## Log entry, arsenic-doped crystals: distance to the site's neighbours and change in volume per atom

What follows are 12 arsenic-doped crystals with their distance to the site's neighbours and change in volume per atom. Every value comes from our own PBE+D3(BJ) calculations in VASP.

| crystal | crystal structure | defect | mean distance to neighbours (Å) | change in volume (%) |
|---|---|---|---|---|
| WSnSeS3 | P3m1 | As-doped, −1% biaxial strain in the (0001) plane, cell of 24 atoms | 2.58 | -1.8 |
| Hg3TeS2 | C2 | As-doped, cell of 24 atoms | 2.54 | -1.2 |
| Pt4Te3Se5 | P3m1 | As-doped, cell of 36 atoms | 2.51 | -0.8 |
| NbWSe4 | Pmma | As-doped, cell of 24 atoms | 2.56 | -0.6 |
| Al4SeS3 | P3m1 | As-doped, cell of 32 atoms | 2.48 | -0.6 |
| ZrHf3Se2S6 | Cm | As-doped, cell of 24 atoms | 2.70 | -0.5 |
| WMo3S8 | Pmm2 | As-doped, cell of 24 atoms | 2.53 | -0.3 |
| Sn3Se5S | P3m1 | As-doped, cell of 36 atoms | 2.75 | -0.2 |
| TaS2 | P6_3/mmc | As-doped, cell of 24 atoms | 2.60 | -0.1 |
| W2SeS3 | P3m1 | As-doped, cell of 24 atoms | 2.52 | 0.1 |
| Ge2Sn | P3m1 | As-doped, cell of 24 atoms | 2.64 | 0.9 |
| P | Cmce | As-doped, cell of 24 atoms | 2.37 | 1.2 |

Plotting the distance to the site's neighbours against the change in volume per atom for this set gives no clear pattern. No crystal in the table has a distance to the site's neighbours above that of As-doped Sn3Se5S (2.75 Å) or below that of As-doped P (2.37 Å). The 3 crystals that contain tin have a mean distance to the site's neighbours of 2.66 Å. The others average 2.53 Å.